**Degrees of spin polarisation near the Fermi level of crystals of four elements: calculated values**

Calculations with PBEsol in VASP 6.6.1 gave the degrees of spin polarisation near the Fermi level of 10 crystals of four elements, which the table reports. The mean atomic mass is taken from the formula, not calculated.

| crystal | structure | mean atomic mass (u) | degree of spin polarisation (%) |
|---|---|---|---|
| Ca2TiCrO6 | P4/mmm | 27.6 | 99.7 |
| Y2MnCoO6 | P-6m2 | 38.8 | 71.7 |
| Ba2CuTeO6 | I4/mmm | 56.2 | 59.8 |
| Cd2Co3Ni3N2 | P-4m2 | 60.6 | 52.1 |
| ZrHfV2N4 | P4/mmm | 53.5 | 37.6 |
| Mn3In2Ru3C2 | P4mm | 72.2 | 24.1 |
| MnCo3Ni3Pt | P-4m2 | 75.4 | 21.1 |
| Mn2NiAgSb2 | R3m | 86.7 | 11.6 |
| ZrTiCrN3 | P3m1 | 38.9 | 3.9 |
| Al4CoPtIr2 | Cmmm | 93.3 | 1.9 |

The degree of spin polarisation near the Fermi level is highest for Ca2TiCrO6, at 99.7 %, and lowest for Al4CoPtIr2, at 1.9 %. As a tendency, the crystals with the higher degrees of spin polarisation near the Fermi level have the lower mean atomic masses. The tendency does not hold for Cd2Co3Ni3N2 compared with ZrTiCrN3. Although the degree of spin polarisation near the Fermi level of Cd2Co3Ni3N2 is higher, at 52.1 % against 3.9 %, its mean atomic mass of 60.6 u is higher than the 38.9 u of ZrTiCrN3. The mean degree of spin polarisation near the Fermi level is 77.1 % among the 3 crystals that contain oxygen and 21.8 % among the others.